Surface energy and mean nearest-neighbour distance across a set of films that contain nitrogen

Calculated values of surface energy and mean nearest-neighbour distance for 12 films that contain nitrogen are collected in the table. The calculations used PET-OMAD-S in UPET.

\begin{tabular}{lrrrr}
\hline
crystal & crystal structure & film & surface energy (J/m²) & mean nearest-neighbour distance (Å) \\
\hline
B2PN(11-20) & P3m1 & 5.8 Å & -0.07 & 1.5686 \\
BN(10-10) & wurtzite & 6.6 Å & 0.29 & 1.4166 \\
Cu2IN(100) & C2 & 7.0 Å & 0.44 & 1.9660 \\
ZrTi2N3(110) & I4/mmm & 8.7 Å & 1.26 & 2.0641 \\
GaInN2(110) & I-42d & 6.8 Å & 1.60 & 1.9449 \\
WMoN2(11-20) & P3m1 & 4.4 Å & 1.64 & 1.9639 \\
MgHfN2(110) & I-42d & 6.9 Å & 1.81 & 2.0068 \\
Ta3N5(001) & Cmcm & 5.2 Å & 2.14 & 1.9267 \\
TiN(10-10) & NiAs type & 7.6 Å & 2.37 & 2.0410 \\
Nb2CN(11-20) & R-3m & 7.8 Å & 2.88 & 2.1182 \\
ZrN(110) & rock salt & 6.5 Å & 2.88 & 2.1535 \\
Ti3CN2(10-10) & P-3m1 & 10.4 Å & 3.51 & 2.0071 \\
\hline
\end{tabular}

The surface energy is highest for Ti3CN2(10-10) (3.51 J/m²) and lowest for B2PN(11-20) (-0.07 J/m²). On the whole, the crystals with a larger mean nearest-neighbour distance are also those with a higher surface energy, with some exceptions. ZrTi2N3(110) runs against this: its mean nearest-neighbour distance is larger than that of Ta3N5(001) (2.0641 Å against 1.9267 Å), yet its surface energy, 1.26 J/m², is lower than the 2.14 J/m² of Ta3N5(001). With a mean nearest-neighbour distance of 2.0068 Å and 2.0071 Å, MgHfN2(110) and Ti3CN2(10-10) are close, but their surface energy differs clearly, 1.81 J/m² against 3.51 J/m².